The band gap and ionisation energy of films that contain strontium

The table below lists the band gap and ionisation energy of 17 films that contain strontium, calculated with PBEsol in SIESTA 5.4.2. All calculations start from structures relaxed beforehand with PBE.

\begin{tabular}{lrrrr}
\hline
crystal & crystal structure & film & band gap (eV) & ionisation energy (eV) \\
\hline
Sr2TiSnO6(100) & I4/m & 11.3 Å & 2.623 & 6.0 \\
SrCaTi2O6(100) & I-42m & 8.2 Å & 2.377 & 5.9 \\
SrSnO3(100) & Pnma & 8.7 Å & 1.236 & 5.8 \\
SrMgS2(001) & – & 12 Å, Mg at the surface & 1.764 & 5.8 \\
Sr2HfSnO6(100) & I4/m & 11.5 Å & 2.572 & 5.8 \\
Sr2ZrTiO6(100) & I4/m & 8.5 Å & 2.807 & 5.7 \\
SrHfO3(100) & I4/mcm & 8.7 Å & 3.674 & 5.7 \\
Sr2ZnWO6(010) & P2\_1/c & 11.4 Å & 2.028 & 5.4 \\
SrPbS2(001) & – & 12 Å, Pb at the surface & 1.409 & 4.7 \\
SrS(001) & – & 12 Å, Sr at the surface & 2.544 & 4.2 \\
SrH2(111) & fluorite & 6.8 Å & 2.077 & 4.1 \\
SrCd2Sb2(11-20) & P-3m1 & 9.6 Å & 0.740 & 3.9 \\
BaSrS2(001) & – & 12 Å, Ba at the surface & 2.184 & 3.4 \\
SrLaI4(001) & C2/c & 6.2 Å & 0.466 & 3.0 \\
SrMg2N2(11-20) & P-3m1 & 7.3 Å & 0.667 & 2.9 \\
Sr4Bi2O(100) & I4/mmm & 10.1 Å & 0.393 & 2.2 \\
SrCa2MgPb2(100) & Pmn2\_1 & 5.1 Å & 0.340 & 1.7 \\
\hline
\end{tabular}

Of all entries, SrHfO3(100) shows the largest band gap and SrCa2MgPb2(100) the smallest, with values of 3.674 eV and 0.340 eV. A crystal with a higher ionisation energy usually also has a larger band gap, with some exceptions. The trend does not hold for SrSnO3(100) and SrS(001). Although the ionisation energy of SrSnO3(100) is higher, at 5.8 eV compared with 4.2 eV, its band gap is smaller: 1.236 eV against 2.544 eV. Averaged over the 3 crystals that contain titanium, the band gap is 2.602 eV. For the remaining crystals the mean is 1.578 eV.